For 16 crystals that contain tellurium, the density, band gap, formation energy and mean nearest-neighbour distance were obtained from r2SCAN calculations in VASP and are collected in the following table.

\begin{tabular}{lrrrrr}
\hline
crystal & structure & density (g/cm³) & band gap (eV) & formation energy (eV/atom) & mean nearest-neighbour distance (Å) \\
\hline
Zr8TeSe3N8 & Imm2 & 6.380 & 0.169 & -1.87 & 2.31 \\
YAgTe2 & P3m1 & 5.890 & 1.383 & -1.09 & 2.85 \\
K5AgTe3 & P-62m & 2.882 & 1.562 & -0.95 & 3.16 \\
Cs2TiAg2Te4 & P4\_2/mcm & 5.256 & 1.167 & -0.89 & 2.97 \\
GaInTeS2 & Imm2 & 4.302 & 2.220 & -0.68 & 2.41 \\
Ga2TeSe2 & I4\_1md & 4.845 & 2.097 & -0.62 & 2.45 \\
ZnTe & P6\_3mc & 5.603 & 1.806 & -0.56 & 2.65 \\
ZnHgTeS & Pmm2 & 6.535 & 0.175 & -0.42 & 2.51 \\
AlGaAg2Te4 & I-4 & 5.569 & 1.142 & -0.39 & 2.67 \\
InTe & Pnnm & 6.684 & 0.000 & -0.38 & 2.92 \\
Co2NiTe4 & spinel & 7.795 & 0.000 & -0.21 & 2.47 \\
ZnCu2SiTe4 & Aem2 & 5.659 & 0.000 & -0.17 & 2.54 \\
Ni6SbTe2 & I4mm & 8.877 & 0.000 & -0.15 & 2.53 \\
BiSbTe4 & C2/m & 7.045 & 0.000 & -0.06 & 3.10 \\
Ge3SnTe4 & Pmmm & 6.269 & 0.000 & -0.05 & 3.00 \\
SnTeS & R3m & 5.518 & 0.000 & 0.01 & 2.81 \\
\hline
\end{tabular}

A larger band gap is generally accompanied by a lower density, although the trend is not strict. This tendency does not hold for ZnHgTeS and SnTeS. Although ZnHgTeS has the larger band gap of the two (0.175 eV against 0.000 eV), its density, 6.535 g/cm³, is higher than that of SnTeS, 5.518 g/cm³.